The values below were calculated, not measured. They cover longitudinal speed of sound and density of states near the Fermi level for 6 crystals of space group Cmmm and were obtained with WC in SIESTA. The mean atomic mass was not calculated but followed from the formula.

| crystal | mean atomic mass (u) | longitudinal speed of sound (km/s) | DOS within 0.2 eV of the Fermi level (states/eV per atom) |
|---|---|---|---|
| Hg4TeSe3 | 145.9 | 3.26 | 0.51 |
| In3Pb | 137.9 | 2.37 | 0.42 |
| Al3Sn | 49.9 | 4.05 | 0.46 |
| Al3In | 48.9 | 4.35 | 0.40 |
| Al3Ga | 37.7 | 5.25 | 0.39 |
| MgAl3 | 26.3 | 6.79 | 0.37 |

On the whole, a higher mean atomic mass went with a lower longitudinal speed of sound in this table. The comparison of Hg4TeSe3 with In3Pb ran the other way. With 145.9 u against 137.9 u, Hg4TeSe3 had the higher mean atomic mass, yet its longitudinal speed of sound of 3.26 km/s was higher than the 2.37 km/s of In3Pb.